Data set: band gap, lattice parameter a and density of crystals of space group Pmn2_1 that contain oxygen

The data set covers 7 crystals of space group Pmn2_1 that contain oxygen. Their band gap, lattice parameter a and density are computed values, from PBE+D3(BJ) calculations run in VASP 6.6.1.

```
crystal	band gap (eV)	a (Å)	density (g/cm³)
NbAsO4	2.625	3.93	4.3
AlHO2	5.967	2.84	3.5
MgZnO2	1.796	3.29	4.0
NbSbO4	2.591	3.94	5.0
CuSiO3	0.000	2.85	3.8
Bi2IClO2	2.083	3.89	7.5
VAsO5	1.626	3.60	3.7
```

There is a broad tendency for a higher density to go with a larger lattice parameter a. MgZnO2 and VAsO5 go against this tendency. The density of MgZnO2 is higher (4.0 g/cm³ compared with 3.7 g/cm³), but its lattice parameter a, at 3.29 Å, is smaller than the 3.60 Å of VAsO5. Across the set, lattice parameter a ranges from 2.84 Å for AlHO2 to 3.94 Å for NbSbO4.

PBE+D3(BJ) tends to give band gaps smaller than those measured.